Calculations with PBEsol in Quantum ESPRESSO give the electron affinity, ionisation energy and band gap of the 8 films that contain hydrogen listed below.

```
crystal          crystal structure                             film  electron affinity (eV)  ionisation energy (eV)  band gap (eV)
Si3H(111)                        –  9 Å, H-capped, H at the surface                   3.797                    4.81            1.0
AlH3(11-20)                   R-3c                            4.4 Å                   3.445                    6.32            2.9
Mg3H2I2Cl2(100)                  –            7 Å, I at the surface                   3.183                    5.67            2.5
BaHCl(100)                  P4/nmm                            4.3 Å                   1.556                    5.34            3.8
NaHO(010)                   P2_1/m                           10.1 Å                   1.460                    4.09            2.6
KH2N(100)                 P4_2/ncm                            5.0 Å                   1.422                    3.46            2.0
NaBH4(001)                P4_2/nmc                           11.6 Å                   0.959                    6.75            5.8
CsRbH2(11-20)                 R-3m                            4.3 Å                   0.818                    3.16            2.3
```

Of all entries, NaBH4(001) shows the largest band gap and Si3H(111) the smallest band gap. There is a tendency for the ionisation energy to be higher in crystals whose band gap is larger. Compare CsRbH2(11-20) with Si3H(111): a larger band gap for CsRbH2(11-20) (2.3 eV against 1.0 eV) comes with a lower ionisation energy (3.16 eV against 4.81 eV).